**Crystals that contain zirconium and their computed minimum optical phonon frequency and maximum zone-centre phonon frequency without LO shift**

We calculated minimum optical phonon frequency and maximum zone-centre phonon frequency without LO shift for 10 crystals that contain zirconium. The method was PBE, and the program was the unnamed code.

| crystal | structure | min. optical phonon at Γ (cm⁻¹) | max. phonon at Γ, no LO shift (cm⁻¹) |
|---|---|---|---|
| ZrHfZn2O6 | Fm-3m | −321.71 | 886.4 |
| BaSrZr2O6 | Amm2 | −28.03 | 723.8 |
| Zr3HfO8 | C222 | 117.51 | 766.4 |
| BaSrZr2O6 | Pmm2 | 44.75 | 721.9 |
| ZrGeN2 | R-3m | −162.08 | 525.3 |
| Zr2NbMoC4 | C2/m | 123.63 | 661.5 |
| ZrSiTe | P4/nmm | 68.49 | 324.9 |
| ZrHf | WC type | 83.99 | 125.3 |
| Zr3HfO8 | C2/m | 88.38 | 752.4 |
| Zr2Hf3N5 | R-3m | 83.20 | 508.8 |

The maximum zone-centre phonon frequency without LO shift ranges from 125.3 cm⁻¹ for ZrHf to 886.4 cm⁻¹ for ZrHfZn2O6. In these data, the maximum zone-centre phonon frequency without LO shift does not follow the minimum optical phonon frequency in any clear way. Consider ZrHf and Zr2Hf3N5. Their minimum optical phonon frequency is almost equal, at 83.99 cm⁻¹ and 83.20 cm⁻¹. Their maximum zone-centre phonon frequency without LO shift is not, at 125.3 cm⁻¹ and 508.8 cm⁻¹. For the 5 crystals that contain oxygen, the mean maximum zone-centre phonon frequency without LO shift is 770.2 cm⁻¹. For the rest it is 429.2 cm⁻¹.

Imaginary phonon frequencies appear in the table with a negative sign. Where they occur, the structure is not stable in its present form.